Table of maximum shift of a host atom and outward shift of the neighbours for point defects in crystals that contain selenium

This table covers 9 point defects in crystals that contain selenium. Its columns give the maximum shift of a host atom and outward shift of the neighbours. The numbers come from rVV10 calculations run in the unnamed plane-wave code.

```
crystal      crystal structure                                                      defect  max. shift of a host atom (Å)  mean outward shift of neighbours (Å)
Ge4Sn4TeSe7                 Pm                  Sn vacancy (site 4 of 4), cell of 31 atoms                            1.0                                 0.435
PdSe2                     Pa-3                         Se-on-Pd antisite, cell of 24 atoms                            0.2                                 0.148
Zr2Hf3SeS9                  Cm         Hf vacancy (next to 4 S and 2 Se), cell of 29 atoms                            0.8                                 0.098
GeBiSb3Se7                P3m1           Se-on-Sb antisite (site 3 of 3), cell of 36 atoms                            0.2                                 0.097
PtSn3Se8                 P-3m1                  Se vacancy (site 4 of 4), cell of 35 atoms                            0.6                                 0.082
Pt5Te2Se8                P-3m1                  Pt vacancy (site 2 of 3), cell of 44 atoms                            0.2                                 0.054
Hf2TeSeS2                 P3m1                                Se vacancy, cell of 23 atoms                            0.0                                 0.038
GeSnSeS                     Pm  S-on-Se antisite (next to 2 Ge and 1 Sn), cell of 32 atoms                            0.1                                −0.087
Al4TeSeS2                 P3m1                          S-on-Te antisite, cell of 72 atoms                            0.1                                −0.095
```

The maximum shift of a host atom is largest for the Sn vacancy in Ge4Sn4TeSe7. Its value is 1.0 Å. The maximum shift of a host atom is smallest for the Se vacancy in Hf2TeSeS2. Its value is 0.0 Å. Now compare the outward shift of the neighbours with the maximum shift of a host atom. Crystals with a larger outward shift of the neighbours mostly have a larger maximum shift of a host atom as well. This is a tendency, not a strict rule. The trend has exceptions, and the Se-on-Pd antisite in PdSe2 and the Se vacancy in PtSn3Se8 are one example. The Se-on-Pd antisite in PdSe2 has a larger outward shift of the neighbours than the Se vacancy in PtSn3Se8 (0.148 Å versus 0.082 Å). Still, the maximum shift of a host atom of the Se-on-Pd antisite in PdSe2 is smaller (0.2 Å versus 0.6 Å). Compare the Hf vacancy in Zr2Hf3SeS9 and the Se-on-Sb antisite in GeBiSb3Se7. Their outward shift of the neighbours is almost the same, 0.098 Å and 0.097 Å. Their maximum shift of a host atom is clearly different, 0.8 Å and 0.2 Å.